Formation energy, transverse speed of sound and elastic constant C33 of crystals that contain niobium

For 16 crystals that contain niobium, formation energy, transverse speed of sound and elastic constant C33 were calculated with PET-OMat-S in UPET and are tabulated below.

```
crystal,formation energy (eV/atom),transverse speed of sound (km/s),C33 (GPa)
Hf3Nb3SnSb (R3),-0.218,1.87,171.7
NbCrAlC (P6_3mc),-0.312,4.25,253.9
NbNiRuSi2 (I-4m2),-0.475,2.97,310.6
TiNb3Al2Ru6 (P-3m1),-0.563,3.35,348.9
RbNbN2 (R-3m),-0.565,3.67,219.8
TiNbC (P3m1),-0.568,3.08,314.7
NbCrN2 (P-6m2),-0.728,4.73,670.6
NbMoN2 (P6_3/mmc),-0.792,5.13,767.7
ZrNbCN (I4_1md),-1.093,4.61,475.7
TiNb3N4 (R-3m),-1.127,3.62,353.6
Zr2NbCN2 (P-3m1),-1.254,4.54,400.7
Hf2Nb3N5 (P-6m2),-1.271,4.19,675.4
Zr2Nb3N5 (I4/mmm),-1.274,3.64,516.3
Zr2NbCN2 (I4mm),-1.275,4.47,473.5
Hf4NbCrN6 (P-3m1),-1.448,3.33,351.6
Zr2Hf2NbN5 (R-3m),-1.657,3.63,374.4
```

A higher transverse speed of sound tends to go with a higher elastic constant C33. NbCrAlC and TiNb3N4 run against this trend. The transverse speed of sound of NbCrAlC is higher (4.25 km/s against 3.62 km/s), but its elastic constant C33 is lower (253.9 GPa against 353.6 GPa).

Despite similar transverse speeds of sound, 4.25 km/s and 4.19 km/s, the elastic constant C33 of NbCrAlC (253.9 GPa) differs clearly from that of Hf2Nb3N5 (675.4 GPa). The elastic constant C33 ranges from 171.7 GPa for Hf3Nb3SnSb to 767.7 GPa for NbMoN2. Crystals that contain nitrogen (11 in total) average 479.9 GPa in elastic constant C33, the others 280.0 GPa.